Values of density of states near the Fermi level, mean nearest-neighbour distance and work function for 10 films with (001) faces that contain copper. They were calculated in VASP with PBEsol.

```
crystal            crystal structure                     film  DOS within 0.2 eV of the Fermi level (states/eV per atom)  mean nearest-neighbour distance (Å)  work function (eV)
NiCu4Au2(001)                      –   8 Å, Au at the surface                                                        0.4                                 2.50                 5.1
Cu2Au3(001)                        –   7 Å, Cu at the surface                                                        0.3                                 2.56                 4.6
CuAg(001)                       C2/m                   12.9 Å                                                        0.3                                 2.56                 4.5
CuAgSn(001)                   I4/mmm                   18.9 Å                                                        0.3                                 2.70                 4.5
InCu2Au2Sn(001)                    –  13 Å, In at the surface                                                        0.4                                 2.68                 4.4
ZnAlCu3(001)                       –   8 Å, Zn at the surface                                                        0.4                                 2.45                 4.3
Ti2AlCu(001)                  P2_1/m                   15.0 Å                                                        1.2                                 2.61                 4.3
AlInCu3(001)                       –   8 Å, In at the surface                                                        0.4                                 2.45                 4.3
Mg3Al4Tl2Cu3(001)                  –  11 Å, Tl at the surface                                                        0.5                                 2.60                 4.1
CuSn(001)                          –   7 Å, Sn at the surface                                                        0.3                                 2.53                 3.8
```

In this table, work function and mean nearest-neighbour distance show no clear relation.